This table collects maximum shift of a host atom, defect formation energy and outward shift of the neighbours for 13 point defects in crystals that contain niobium, all obtained from PET-MAD-S 1.6 calculations in UPET.

```
crystal     crystal structure                                                                  defect  max. shift of a host atom (Å)  defect formation energy (eV)  mean outward shift of neighbours (Å)
Nb3Ru                  P4/mmm                                            Ru vacancy, cell of 31 atoms                           0.04                         3.093                                −0.041
KSrNbPO6                F-43m                                      Sr-on-K antisite, cell of 40 atoms                           0.04                        −1.267                                −0.034
NbC                 rock salt                                            Nb vacancy, cell of 31 atoms                           0.04                         4.100                                −0.017
Nb6AlGa                  Pm-3                                            Al vacancy, cell of 31 atoms                           0.03                         3.552                                −0.006
Nb4PC2S                 P-6m2   S vacancy, +2.4% biaxial strain in the (0001) plane, cell of 31 atoms                           0.04                         3.055                                −0.005
Nb3CN2                   Amm2                                       N-on-C antisite, cell of 30 atoms                           0.02                        −1.950                                 0.005
HfTiNb2Si4                R3m                    Si vacancy (next to 3 Hf and 3 Ti), cell of 31 atoms                           0.20                         1.769                                 0.026
NbS2                        –                                     Nb vacancy, sheet, cell of 35 atoms                           0.32                         4.263                                 0.028
TaNbC                    C2/m  C vacancy, +1.5% biaxial strain in the (11-20) plane, cell of 23 atoms                           0.05                         2.947                                 0.031
Nb3Sn                   Pm-3n                                     Sn-on-Nb antisite, cell of 32 atoms                           0.10                         0.578                                 0.039
Hf5NbC6                 P-3m1                              Hf vacancy (site 3 of 3), cell of 47 atoms                           0.10                         8.196                                 0.059
Ta2Nb3N5                P-6m2                                            Ta vacancy, cell of 39 atoms                           0.14                         2.998                                 0.099
TiTaNbO6                 C2/m                              Ta vacancy (site 2 of 2), cell of 35 atoms                           0.33                         2.596                                 0.208
```

The extremes of outward shift of the neighbours are 0.208 Å for the Ta vacancy in TiTaNbO6 and −0.041 Å for the Ru vacancy in Nb3Ru. Sorting by outward shift of the neighbours shows a tendency: a larger outward shift of the neighbours is usually paired with a larger maximum shift of a host atom. The N-on-C antisite in Nb3CN2 departs from the tendency relative to the Ru vacancy in Nb3Ru: a larger outward shift of the neighbours (0.005 Å against −0.041 Å) with a smaller maximum shift of a host atom (0.02 Å against 0.04 Å). The Hf vacancy in Hf5NbC6 also runs against the tendency. Its outward shift of the neighbours is larger than that of the Nb vacancy in NbS2 (0.059 Å against 0.028 Å), yet its maximum shift of a host atom is smaller than that of the Nb vacancy in NbS2 (0.10 Å against 0.32 Å). For the 3 crystals that contain tantalum, the mean outward shift of the neighbours is 0.113 Å, compared with 0.005 Å for the others.

Conventions: neutral defects, atoms exchanged with the pure elements.